Here are 8 crystals of space group R3m that contain platinum with their mean nearest-neighbour distance and density, calculated with EAM using LAMMPS 22 Jul 2025. Unlike the other columns, the mean atomic mass is simply worked out from the formula.

```
crystal      mean atomic mass (u)  mean nearest-neighbour distance (Å)  density (g/cm³)
NiPd2Pt                       117                                2.635            13.83
CoCu2Pt2                      115                                2.574            15.21
Co3Cu2Pt3                     111                                2.568            14.41
CoNiPt2                       127                                2.541            16.14
Fe2CoNi2Pt3                   109                                2.535            14.45
Fe2NiPt                        91                                2.528            12.56
FeCoNiPt                       92                                2.516            12.76
Fe2Co3Ni2Pt                    75                                2.506            10.75
```

On the whole, the mean nearest-neighbour distance rises with the mean atomic mass in this table. Compare CoNiPt2 with CoCu2Pt2. The mean atomic mass of CoNiPt2 is higher (127 u against 115 u), and still its mean nearest-neighbour distance of 2.541 Å is smaller than that of CoCu2Pt2, which is 2.574 Å. Of all the crystals here, NiPd2Pt has the largest mean nearest-neighbour distance (2.635 Å) and Fe2Co3Ni2Pt the smallest (2.506 Å).